**Table: density of states near the Fermi level and Fermi velocity for crystals of space group P4mm**

For 6 crystals of space group P4mm, the density of states near the Fermi level and Fermi velocity were computed with HSE06 in the unnamed plane-wave code. The table shows them. The crystal structures had been relaxed with PBEsol before these calculations. The mean atomic mass column comes from the formula, not from the calculations.

```
crystal   DOS within 0.2 eV of the Fermi level (states/eV per atom)  mean Fermi velocity (×10⁵ m/s)  mean atomic mass (u)
TaAlCoRu                                                      0.330                           4.420                    92
TaAlCoIr                                                      0.439                           6.339                   115
TaAlCoPt                                                      0.223                           6.391                   115
NiCu2Ag                                                       0.322                           7.696                    73
Cu2AgPt                                                       0.251                          10.701                   108
AlCu2Ag                                                       0.218                          12.349                    65
```

The density of states near the Fermi level is highest for TaAlCoIr (0.439 states/eV per atom) and lowest for AlCu2Ag (0.218 states/eV per atom). The Fermi velocity and the density of states near the Fermi level mostly run opposite: where the Fermi velocity is higher, the density of states near the Fermi level tends to be lower. An exception is TaAlCoIr: its Fermi velocity is higher than that of TaAlCoRu (6.339 ×10⁵ m/s against 4.420 ×10⁵ m/s), yet its density of states near the Fermi level is higher (0.439 states/eV per atom against 0.330 states/eV per atom).